### A table of films that contain calcium with band gap, mean nearest-neighbour distance and ionisation energy

Here are 14 films that contain calcium. We calculated their band gap, mean nearest-neighbour distance and ionisation energy with PBEsol, using the unnamed plane-wave code.

| crystal | crystal structure | film | band gap (eV) | mean nearest-neighbour distance (Å) | ionisation energy (eV) |
|---|---|---|---|---|---|
| CaF2(311) | fluorite | 16.3 Å | 5.945 | 2.257 | 7.373 |
| Ca2BrCl3(11-20) | P-6m2 | 4.7 Å | 4.732 | 2.654 | 6.750 |
| CaS(001) | rock salt | 8.5 Å | 2.359 | 2.784 | 4.837 |
| SrCa4O5(010) | C2/m | 6.8 Å | 2.274 | 2.229 | 3.589 |
| CaSnO3(11-20) | R-3 | 8.3 Å | 2.155 | 2.078 | 6.339 |
| CaC2(001) | I4/mmm | 6.3 Å | 1.956 | 1.668 | 5.769 |
| SrCaZn4P4(010) | C2/m | 4.0 Å | 1.608 | 2.445 | 4.361 |
| Ca2VN3(001) | C2/c | 5.7 Å | 1.570 | 1.945 | 4.328 |
| Ba6Sr5Ca4S15(100) | – | 11 Å, Ca at the surface | 1.543 | 2.898 | 4.294 |
| CaCu2S2(11-20) | P-3m1 | 3.8 Å | 1.519 | 2.311 | 4.121 |
| SrCaCd4Sb4(010) | C2/m | 9.4 Å | 0.705 | 2.904 | 4.055 |
| Ca2NCl(11-20) | R-3m | 5.4 Å | 0.668 | 2.405 | 2.794 |
| Ca2PtO4(100) | Pbam | 11.4 Å | 0.477 | 2.086 | 4.164 |
| CaCu2O3(100) | Pmmn | 8.1 Å | 0.417 | 1.902 | 4.298 |

Now compare the ionisation energy with the band gap. A higher ionisation energy mostly comes with a larger band gap. The trend isn't perfect. Compare CaCu2O3(100) with SrCa4O5(010). Ionisation energy: 4.298 eV and 3.589 eV. Band gap: 0.417 eV and 2.274 eV. So CaCu2O3(100) has the higher ionisation energy, but its band gap is smaller. The band gap runs from 0.417 eV for CaCu2O3(100) up to 5.945 eV for CaF2(311).